**Calculated mean nearest-neighbour distance, band gap and density of crystals of space group Cm that contain oxygen**

We calculated the mean nearest-neighbour distance, band gap and density for 10 crystals of space group Cm that contain oxygen with PBE in VASP. The results are given in the table.

| crystal | mean nearest-neighbour distance (Å) | band gap (eV) | density (g/cm³) |
|---|---|---|---|
| MgCd3O4 | 2.109 | 0.342 | 5.607 |
| MgZnCd2O4 | 2.052 | 0.568 | 5.421 |
| Sc3Zn2InO8 | 2.045 | 2.228 | 4.687 |
| GdSc3O6 | 2.036 | 3.616 | 4.481 |
| Mg4CdO5 | 2.011 | 1.875 | 3.691 |
| Al2Cd3SnO8 | 2.002 | 0.746 | 5.928 |
| ZnCuSn2O6 | 2.000 | 0.000 | 5.587 |
| Al3In2CuO8 | 1.903 | 0.000 | 5.216 |
| ZrGe3O8 | 1.852 | 1.898 | 4.956 |
| Sc2SiSnO7 | 1.836 | 3.805 | 3.956 |

Reading down the column, we found the highest density for Al2Cd3SnO8 (5.928 g/cm³) and the lowest density for Mg4CdO5 (3.691 g/cm³). As a rule, though not without exceptions, the crystals with the larger band gap were those with the lower density. One exception was Al2Cd3SnO8. Its band gap of 0.746 eV was larger than the 0.000 eV of Al3In2CuO8, but its density of 5.928 g/cm³ was higher than the 5.216 g/cm³ of Al3In2CuO8. The crystals Mg4CdO5 and ZrGe3O8 had nearly the same band gap, 1.875 eV and 1.898 eV, but clearly different densities, 3.691 g/cm³ and 4.956 g/cm³. The 3 crystals that contain scandium had a mean density of 4.375 g/cm³, against 5.201 g/cm³ for the rest.

Band gaps calculated with PBE are usually smaller than measured ones.